**Density, basal-plane Drude plasma energy and phonon-limited resistivity at 300 K computed for crystals that contain silicon**

The density, basal-plane Drude plasma energy and phonon-limited resistivity at 300 K given here for 7 crystals that contain silicon are results of PBEsol calculations carried out with the unnamed code.

```json
[
  {"crystal": "NbMoSiC (P3m1)", "density (g/cm³)": 7.339, "basal-plane Drude plasma energy (eV)": 3.59, "resistivity from phonons at 300 K (μΩ cm)": 81.10},
  {"crystal": "VMoSiC (P3m1)", "density (g/cm³)": 6.648, "basal-plane Drude plasma energy (eV)": 3.79, "resistivity from phonons at 300 K (μΩ cm)": 52.72},
  {"crystal": "CaPd2Si2 (I4/mmm)", "density (g/cm³)": 6.020, "basal-plane Drude plasma energy (eV)": 5.20, "resistivity from phonons at 300 K (μΩ cm)": 18.65},
  {"crystal": "TiWSi2Ge2 (P4mm)", "density (g/cm³)": 8.336, "basal-plane Drude plasma energy (eV)": 4.82, "resistivity from phonons at 300 K (μΩ cm)": 18.16},
  {"crystal": "NbSi2 (I4/mmm)", "density (g/cm³)": 5.698, "basal-plane Drude plasma energy (eV)": 5.63, "resistivity from phonons at 300 K (μΩ cm)": 11.67},
  {"crystal": "VSi2 (I4/mmm)", "density (g/cm³)": 4.740, "basal-plane Drude plasma energy (eV)": 5.05, "resistivity from phonons at 300 K (μΩ cm)": 10.71},
  {"crystal": "TaSi2 (I4/mmm)", "density (g/cm³)": 9.117, "basal-plane Drude plasma energy (eV)": 6.01, "resistivity from phonons at 300 K (μΩ cm)": 9.73}
]
```

A basal-plane Drude plasma energy of 6.01 eV is calculated for TaSi2, the highest value in the table. The lowest, 3.59 eV, belongs to NbMoSiC. The phonon-limited resistivity at 300 K mostly decreases as the basal-plane Drude plasma energy increases.

This does not hold for CaPd2Si2 and TiWSi2Ge2. The basal-plane Drude plasma energy of CaPd2Si2 is higher, 5.20 eV against 4.82 eV, while its phonon-limited resistivity at 300 K is higher, 18.65 μΩ cm against 18.16 μΩ cm. For VSi2 5.05 eV, NbSi2 5.63 eV, TaSi2 6.01 eV, differing only in one element taken down a group, each step raises the basal-plane Drude plasma energy.